Results for crystals of space group P-43m: mean nearest-neighbour distance and band gap

For 8 crystals of space group P-43m, the table gives the mean nearest-neighbour distance and band gap as calculated with r2SCAN in VASP. The mean atomic mass requires no calculation of the crystal. It follows from the formula alone.

```
crystal,mean nearest-neighbour distance (Å),band gap (eV),mean atomic mass (u)
Cs4NCl,2.92,0.000,97
Mg3Cd5Si4,2.75,0.000,62
Ti4CoIr3Sb4,2.59,1.133,110
In4AsN3,2.26,0.000,72
Be4Se3S,2.18,3.060,38
Ga4AsN3,2.06,0.000,49
Al4AsN3,2.01,0.000,28
Hf3TiO8,1.99,3.822,59
```

As a tendency, the mean nearest-neighbour distance is larger in those crystals whose mean atomic mass is higher. Hf3TiO8 and Be4Se3S depart from this pattern. The mean atomic mass is higher for Hf3TiO8 (59 u) than for Be4Se3S (38 u), yet the mean nearest-neighbour distance of Hf3TiO8, at 1.99 Å, is smaller than the 2.18 Å found for Be4Se3S. With 2.92 Å, Cs4NCl has the largest mean nearest-neighbour distance of all, while the mean nearest-neighbour distance of Hf3TiO8, 1.99 Å, is the smallest in the table. For Al4AsN3 2.01 Å, Ga4AsN3 2.06 Å, In4AsN3 2.26 Å, the mean nearest-neighbour distance increases each time the changing element is replaced by the one below it in the group.